# A look at effective electron mass and formation energy in crystals of three elements

Calculations with PBEsol, run in GPAW, supplied the effective electron mass and formation energy of the 9 crystals of three elements collected in the table below. The mean atomic mass does not come from the calculations at all but simply from the composition in the formula.

```
crystal   structure  mean atomic mass (u)  electron mass (mₑ)  formation energy (eV/atom)
Y2PF3          Cmmm                  44.3               0.913                     -2.9366
TaAlO4         C2/c                  45.3               2.703                     -2.9237
ZrGeO4       I4_1/a                  38.0               0.857                     -2.6540
TaAl3O7      C222_1                  34.0               0.747                     -2.6142
TiCO4        P6_3mc                  20.6               2.781                     -2.0142
Cd2HgF6        C2/c                  59.9               0.349                     -1.9200
LiAgCl2        R-3m                  46.4               0.371                     -1.1312
CsKSe3           Cm                  81.8               0.485                     -0.7991
CdPb2Te3         C2                 151.6               0.208                     -0.3140
```

The mean atomic mass and the effective electron mass tend to pull in opposite directions: where the mean atomic mass is higher, the effective electron mass is usually smaller. TaAlO4 and TaAl3O7 go against the tendency: TaAlO4 has the higher mean atomic mass of the two (45.3 u against 34.0 u), while its effective electron mass is larger (2.703 mₑ against 0.747 mₑ). The 4 crystals in the table that contain oxygen have a mean effective electron mass of 1.772 mₑ, compared with 0.465 mₑ for the rest.